**Change in volume per atom and maximum gap near the Fermi level for a set of point defects in crystals that contain germanium**

This table holds calculated values for 13 point defects in crystals that contain germanium. It gives their change in volume per atom and maximum gap near the Fermi level. PBEsol in VASP 6.6.1 was used.

```
crystal    crystal structure                                          defect  change in volume (%)  max. gap near the Fermi level (eV)
Ge3N4                 P6_3/m                       S-doped, cell of 28 atoms                   5.5                                1.38
MgGeO3                   R-3                       S-doped, cell of 40 atoms                   3.7                                2.99
Si3GeO8                 Cmmm                      Ga-doped, cell of 24 atoms                   3.4                                3.60
Si5GeN8                   Pm                                          20% Al                   3.3                                3.78
Si9Ge                    R3m                      Sb-doped, cell of 40 atoms                   0.9                                0.36
Ge5SnN8                 R-3m                       C-doped, cell of 28 atoms                   0.9                                0.89
Si2Ge                   P3m1                      Ga-doped, cell of 24 atoms                   0.5                                0.28
HfGeO4                  Cmmm  25% F, −0.8% biaxial strain in the (010) plane                  -0.1                                2.07
TiSi2GeO8                 Pm                      Al-doped, cell of 48 atoms                  -0.2                                1.45
GeC3O8                    C2                                         12.5% N                  -0.2                                3.01
SiGe             zinc blende                      As-doped, cell of 32 atoms                  -0.3                                0.38
Hf2SiGeO8                I-4                       V-doped, cell of 24 atoms                  -2.9                                1.06
Si2GeO6                   C2                                         12.5% B                  -3.3                                4.32
```

- The maximum gap near the Fermi level and the change in volume per atom show no clear relation in this table.
- The mean change in volume per atom is 3.2 % for the crystals that contain nitrogen. There are 3 of them. The mean for all other crystals is 0.2 %.
- The change in volume per atom ranges from -3.3 % for Si2GeO6 with 12.5% B to 5.5 % for S-doped Ge3N4.
- S-doped MgGeO3 and GeC3O8 with 12.5% N have nearly the same maximum gap near the Fermi level, 2.99 eV and 3.01 eV. Their change in volume per atom differs clearly: 3.7 % against -0.2 %.